## The work function and density of states near the Fermi level of films with (001) faces that contain carbon

Below, the work function and density of states near the Fermi level of 6 films with (001) faces that contain carbon are shown. These values were obtained from LDA calculations in GPAW. A separate method, r2SCAN, was used earlier to relax the structures.

\begin{tabular}{lrrrr}
\hline
crystal & crystal structure & film & work function (eV) & DOS within 0.2 eV of the Fermi level (states/eV per atom) \\
\hline
Hf2NbC3(001) & I4/mmm & 6.8 Å & 3.83 & 0.290 \\
ZrTa2C3(001) & I4/mmm & 20.3 Å & 4.07 & 0.355 \\
YC2(001) & I4/mmm & 12.3 Å & 4.64 & 0.298 \\
TaC(001) & rock salt & 4.4 Å & 3.75 & 0.350 \\
TiTa2C3(001) & Immm & 18.7 Å & 4.34 & 0.340 \\
Ta2NbC3(001) & Cmcm & 8.9 Å & 3.99 & 0.356 \\
\hline
\end{tabular}

A clear link between density of states near the Fermi level and work function is not seen here. The density of states near the Fermi level ranges from 0.290 states/eV per atom for Hf2NbC3(001) to 0.356 states/eV per atom for Ta2NbC3(001).